### Minimum direct gap and ionisation energy for a set of films that contain arsenic

For 16 films that contain arsenic, minimum direct gap and ionisation energy were calculated with PBE using PySCF 2.15.1. The results are given below.

```
crystal            crystal structure                     film  minimum direct gap (eV)  ionisation energy (eV)
In3SbAs2(110)                      –  13 Å, Sb at the surface                     0.26                    4.55
In2SbAs(10-10)                     –   8 Å, Sb at the surface                     0.29                    4.21
InAs(110)                          –  13 Å, As at the surface                     0.49                    4.85
In2AsN(10-10)                      –    8 Å, N at the surface                     0.49                    4.72
AlGaAsN(11-20)                  P3m1                    7.2 Å                     0.51                    4.93
Al3AsP2(010)                    Imm2                    5.9 Å                     0.59                    5.33
AlIn2As3(100)                  I-4m2                    6.4 Å                     0.82                    4.88
In4SbAsP2(11-20)                   –   9 Å, As at the surface                     0.84                    4.93
AlGaSbAs(11-20)                 P3m1                    6.3 Å                     0.88                    4.97
In2AsP(11-20)                   P3m1                   10.7 Å                     0.96                    5.17
Al2SbAs(11-20)                   R3m                   10.6 Å                     1.06                    5.01
GaInSbAs(11-20)                 P3m1                    4.4 Å                     1.49                    5.13
AlIn2Sb2As(11-20)               P3m1                    4.5 Å                     1.51                    4.99
In3AsP2(100)                   I-4m2                    4.3 Å                     1.65                    5.33
AlAs(110)                zinc blende                    8.1 Å                     1.75                    5.26
Al2AsP(11-20)                   P3m1                    7.9 Å                     1.85                    5.62
```

Where the minimum direct gap is larger, the ionisation energy is usually higher too. AlIn2Sb2As(11-20) and Al3AsP2(010) do not follow this tendency. AlIn2Sb2As(11-20) has the larger minimum direct gap (1.51 eV against 0.59 eV), but its ionisation energy is lower (4.99 eV against 5.33 eV). The ionisation energy ranges from 4.21 eV for In2SbAs(10-10) to 5.62 eV for Al2AsP(11-20). The 5 crystals that contain phosphorus have a mean ionisation energy of 5.28 eV. For the others the mean is 4.86 eV.